For 19 crystals of two elements we calculated the density and Fermi velocity with WC, running Quantum ESPRESSO, and the results are summarised below. The mean atomic mass is not a calculated result but follows from the formula.

| crystal | mean atomic mass (u) | density (g/cm³) | mean Fermi velocity (×10⁵ m/s) |
|---|---|---|---|
| MgAl (Fd-3m) | 26 | 2.2 | 9.98 |
| ZrAl3 (Cu3Au type) | 43 | 4.2 | 7.49 |
| LiZr (CsCl type) | 49 | 4.4 | 3.32 |
| ZnAl (Fd-3m) | 46 | 4.8 | 13.49 |
| TiAs (rock salt) | 61 | 6.1 | 4.51 |
| CuO (P4_2/mmc) | 40 | 6.2 | 3.07 |
| ScGa3 (Cu3Au type) | 64 | 6.3 | 6.96 |
| SnTe (CsCl type) | 123 | 7.4 | 8.10 |
| MnZn (CsCl type) | 60 | 7.9 | 2.83 |
| NiGe (CsCl type) | 66 | 8.6 | 6.51 |
| Nb3Sn (Cu3Au type) | 99 | 9.0 | 3.09 |
| FeCo3 (Cu3Au type) | 58 | 9.0 | 3.21 |
| TiTa (P4/nmm) | 114 | 11.1 | 3.36 |
| TaC (P6_3/mmc) | 96 | 12.4 | 6.49 |
| RhPb (NiAs type) | 155 | 12.7 | 7.38 |
| TaNb (Cmmm) | 137 | 12.8 | 5.46 |
| AlIr (CsCl type) | 110 | 13.6 | 4.52 |
| IrSi (CsCl type) | 110 | 13.8 | 3.24 |
| TaW (Cmmm) | 182 | 18.2 | 6.57 |

In this table there is no clear relation between Fermi velocity and density. Although their Fermi velocities are close, at 6.51 ×10⁵ m/s for NiGe and 6.57 ×10⁵ m/s for TaW, the densities differ clearly: 8.6 g/cm³ against 18.2 g/cm³. Of the crystals listed, 4 contain aluminium. Their mean Fermi velocity is 8.87 ×10⁵ m/s, compared with 4.94 ×10⁵ m/s for the rest. The Fermi velocity ranges from 2.83 ×10⁵ m/s for MnZn to 13.49 ×10⁵ m/s for ZnAl.